For 10 films that contain molybdenum, the density of states near the Fermi level and surface energy were calculated with r2SCAN, using VASP, and the results are collected in the following table.

| crystal | crystal structure | film | DOS within 0.2 eV of the Fermi level (states/eV per atom) | surface energy (J/m²) |
|---|---|---|---|---|
| NaMoO2(11-20) | R-3m | 7.1 Å | 0.2 | 1.268 |
| WMoN2(11-20) | P-6m2 | 8.5 Å | 0.4 | 1.944 |
| Nb3MoCN2(100) | I4mm | 8.7 Å | 0.5 | 1.478 |
| MoAs2(010) | C2/m | 8.2 Å | 0.6 | 1.471 |
| Ni2MoSi3(11-20) | R3m | 7.5 Å | 0.6 | 1.925 |
| CrMoSi2(001) | P2_1 | 14.1 Å | 0.8 | 2.278 |
| Ta3WMo2(101) | P4/mmm | 6.1 Å | 0.8 | 3.365 |
| NbMo(110) | CsCl type | 11.3 Å | 0.8 | 2.728 |
| WMo5(100) | C2/m | 7.7 Å | 0.9 | 3.269 |
| Al3Ru4Mo(100) | I4/mmm | 4.2 Å | 1.1 | 2.601 |

The density of states near the Fermi level ranges from 0.2 states/eV per atom for NaMoO2(11-20) to 1.1 states/eV per atom for Al3Ru4Mo(100). As the surface energy increases, the density of states near the Fermi level mostly increases too. An exception is Ta3WMo2(101). Its surface energy of 3.365 J/m² exceeds the 2.601 J/m² of Al3Ru4Mo(100), but its density of states near the Fermi level, 0.8 states/eV per atom, is lower than that of Al3Ru4Mo(100), 1.1 states/eV per atom.